The mean nearest-neighbour distances of 15 crystals that contain tin were calculated with PBE in the unnamed code, and the results are collected in the following table. Unlike the other columns, the mean atomic mass is determined by the formula alone and was not calculated.

| crystal | structure | mean atomic mass (u) | mean nearest-neighbour distance (Å) |
|---|---|---|---|
| Si3SnO8 | Pmmm | 28 | 1.816 |
| Si2GeSnC2 | Imm2 | 45 | 2.032 |
| SrSn2PbO6 | Pmn2_1 | 63 | 2.181 |
| Si2GeSn | Pmm2 | 62 | 2.474 |
| Sn2Te6C | C222 | 113 | 2.495 |
| CoNiSn2 | Pmm2 | 89 | 2.554 |
| Ti2NiSn | Ama2 | 68 | 2.605 |
| CoAgSn2 | Pmn2_1 | 101 | 2.652 |
| Ge2Sn3 | R-3m | 100 | 2.684 |
| AlSn | NiAs type | 73 | 2.858 |
| AuSn2Sb2 | Aea2 | 136 | 2.943 |
| GeSnPb14 | P-4m2 | 193 | 2.964 |
| SiSn | CsCl type | 73 | 3.023 |
| MgSn4Te4Se | I4mm | 109 | 3.034 |
| SnPb2Se3 | P-3m1 | 128 | 3.072 |

A larger mean nearest-neighbour distance is, for most entries, accompanied by a higher mean atomic mass. SiSn and Sn2Te6C run counter to this tendency. With 3.023 Å, SiSn has a larger mean nearest-neighbour distance than Sn2Te6C with 2.495 Å, but a lower mean atomic mass: 73 u compared with 113 u. The comparison of MgSn4Te4Se with AuSn2Sb2 also departs from the trend. Although the mean nearest-neighbour distance of MgSn4Te4Se is larger (3.034 Å compared with 2.943 Å), its mean atomic mass of 109 u is lower than the 136 u found for AuSn2Sb2. Among these crystals, SnPb2Se3 has the largest mean nearest-neighbour distance (3.072 Å) and Si3SnO8 the smallest mean nearest-neighbour distance (1.816 Å).